**Calculated minimum direct gaps for crystals that contain zinc**

I ran 8 crystals that contain zinc through VASP 6.6.1 at the optB86b-vdW+U level. The table gives their minimum direct gaps. I didn't relax the structures with the method used here. They had been relaxed with r2SCAN beforehand. The mean atomic mass follows from the formula alone. The calculations don't give it.

```
crystal	structure	mean atomic mass (u)	minimum direct gap (eV)
ZnCd5Se6	P3m1	91.8	0.5
ZnCd5Te6	P3m1	116.1	0.6
Zn2PbTe2Se	Cm	112.0	0.9
ZnCd5S6	P3m1	68.3	1.1
ZnS	R3m	48.7	2.5
Mg2ZnO3	P-3m1	27.0	2.8
Mg2ZnO3	P-6m2	27.0	2.8
Mg2ZnO3	P6_3/mmc	27.0	2.9
```

If you sort by minimum direct gap, the mean atomic mass mostly drops as you go. A larger minimum direct gap tends to mean a lower mean atomic mass. ZnCd5Se6 and ZnCd5Te6 are a counterexample. With 0.6 eV against 0.5 eV, ZnCd5Te6 has the larger minimum direct gap. But its mean atomic mass is higher: 116.1 u, against 91.8 u for ZnCd5Se6. Group the crystals by whether they contain oxygen. The 3 that do have a mean minimum direct gap of 2.8 eV. The others come to 1.1 eV.